# Computed volume per atom and degree of spin polarisation near the Fermi level for crystals of three elements

The following table summarizes the volume per atom and degree of spin polarisation near the Fermi level of 7 crystals of three elements, as calculated with Quantum ESPRESSO at the PBE level. No calculation is involved in the mean atomic mass, which is fixed by the formula of each compound.

| crystal | volume per atom (Å³) | degree of spin polarisation (%) | mean atomic mass (u) |
|---|---|---|---|
| FeMoB2 (I4_1md) | 9.36 | 30.46 | 43.35 |
| CrFeO3 (R32) | 9.94 | 17.77 | 31.17 |
| Fe2CoNi (P4/mmm) | 11.54 | 73.64 | 57.33 |
| CoNiGe (P3m1) | 11.72 | 16.04 | 63.42 |
| FeNi2Pt (P-6m2) | 12.61 | 65.36 | 92.08 |
| Ni2AuIr (Pmmm) | 13.62 | 8.06 | 126.64 |
| MnAlPt2 (Heusler) | 14.86 | 17.18 | 118.02 |

The smallest volume per atom is obtained for FeMoB2, with 9.36 Å³, and the largest for MnAlPt2, with 14.86 Å³. Crystals with a larger volume per atom tend to have a higher mean atomic mass as well. A deviation is observed for CrFeO3 compared with FeMoB2. Its volume per atom is larger (9.94 Å³ against 9.36 Å³), but its mean atomic mass (31.17 u) is lower than that of FeMoB2 (43.35 u). The mean volume per atom amounts to 10.86 Å³ for the 4 crystals that contain iron and to 13.40 Å³ for the others.